Computed minimum direct gaps of selected crystals that contain vanadium

We calculated the minimum direct gaps of 13 crystals that contain vanadium with PBE+D3(BJ), using GPAW. The results are collected in the table. Mind that the mean atomic mass is not calculated here. It is fixed by the chemical formula.

```
crystal    structure  minimum direct gap (eV)  mean atomic mass (u)
ScVAs2Br2         Pm                      0.6                  67.6
ScVCl8            P2                      0.6                  37.9
VSbBr8            P2                      0.2                  81.2
VOF3         P-42_1m                      3.3                  24.8
VOF3          P2_1/c                      3.3                  24.8
V2O5             P-1                      1.9                  26.0
TaVO5         P2_1/m                      2.1                  44.6
VAsO5         Pmn2_1                      1.8                  29.4
VReTeS3       Pmn2_1                      0.7                  76.8
VOF3            Pnc2                      2.2                  24.8
LuVAs2Cl2         Pm                      0.6                  74.4
V2MoSiO10        P-4                      1.7                  27.6
TaVSe5            Pm                      0.4                  89.5
```

If one sorts the crystals by mean atomic mass, the minimum direct gap mostly moves the other way: a higher mean atomic mass tends to come with a smaller minimum direct gap. The tendency does not hold for TaVO5 and V2MoSiO10. With 44.6 u against 27.6 u, TaVO5 has the higher mean atomic mass, but with 2.1 eV against 1.7 eV, its minimum direct gap is larger.

VReTeS3 and ScVAs2Br2 form a further exception. Of the two, VReTeS3 has the higher mean atomic mass, 76.8 u versus 67.6 u for ScVAs2Br2. Its minimum direct gap, however, is larger: 0.7 eV for VReTeS3 and 0.6 eV for ScVAs2Br2. Averaged over the 3 crystals that contain fluorine, the minimum direct gap is 2.9 eV. The remaining crystals give a mean of 1.1 eV.